**Net spin moments per atom across crystals that contain aluminium**

For 12 crystals that contain aluminium, the net spin moments per atom were computed at the LDA level with FLEUR. The table gives the results. The crystal structures had been relaxed with PBE before these calculations. The mean atomic mass listed here is derived from the formula rather than calculated.

| crystal | net moment per atom (μB) | mean atomic mass (u) |
|---|---|---|
| Ti3AlO6 (R3) | 0.000 | 26.7 |
| PrAlO3 (R-3c) | 0.400 | 43.2 |
| Ti3Al2Cu (P2/m) | 0.000 | 43.5 |
| TiAl2Co2 (I4/mmm) | 0.464 | 43.9 |
| Pr2TiAlO6 (R-3) | 0.500 | 45.3 |
| Al3FeCo4 (P4/mmm) | 0.656 | 46.6 |
| Al4CoCu2Rh (P4/mmm) | 0.000 | 49.6 |
| Mn2AlGa2 (Cmmm) | 0.957 | 55.3 |
| MnAl4Au (I422) | 0.322 | 60.0 |
| Mn2AlInCo4 (R-3m) | 1.033 | 60.9 |
| Mn2Al2GaPb (P4mm) | 0.659 | 73.5 |
| Gd3AlC (Pm-3m) | 4.250 | 102.1 |

The table shows a tendency for the mean atomic mass to rise along with the net spin moment per atom. Compare PrAlO3 and Al4CoCu2Rh: the net spin moment per atom is 0.400 μB for PrAlO3 and 0.000 μB for Al4CoCu2Rh, while the mean atomic mass is 43.2 u and 49.6 u. Against the tendency, the mean atomic mass of PrAlO3 is lower. A further exception is Pr2TiAlO6: its net spin moment per atom of 0.500 μB is larger than the 0.322 μB of MnAl4Au, yet its mean atomic mass (45.3 u) is lower than that of MnAl4Au (60.0 u).